Results for crystals of space group P4/mmm: density, Debye temperature and shear modulus

For 12 crystals of space group P4/mmm, the density, Debye temperature and shear modulus were calculated with PBEsol using VASP and are given below.

```
crystal    density (g/cm³)  elastic Debye temperature (K)  shear modulus (GPa)
CsNaI2               3.613                         111.65                 5.30
K2BrF                2.547                         219.21                10.50
Li2HI                2.944                         283.03                16.01
CaSnTe2              5.465                         219.23                23.84
CsZn4AsP2            5.151                         265.24                25.62
In4NiAg              8.188                         222.79                27.85
SrPbF4               6.214                         281.70                28.68
Mg4SiPb              3.892                         325.54                31.25
Sc2SbAs              5.342                         341.87                45.10
LaScAs2              5.627                         322.54                45.34
CuPbO2               9.338                         322.33                49.32
Hf2AlCu             10.850                         293.44                56.00
```

A higher shear modulus mostly goes with a higher density. Compared with CaSnTe2, Mg4SiPb has a higher shear modulus, 31.25 GPa against 23.84 GPa, and nevertheless a lower density, 3.892 g/cm³ against 5.465 g/cm³.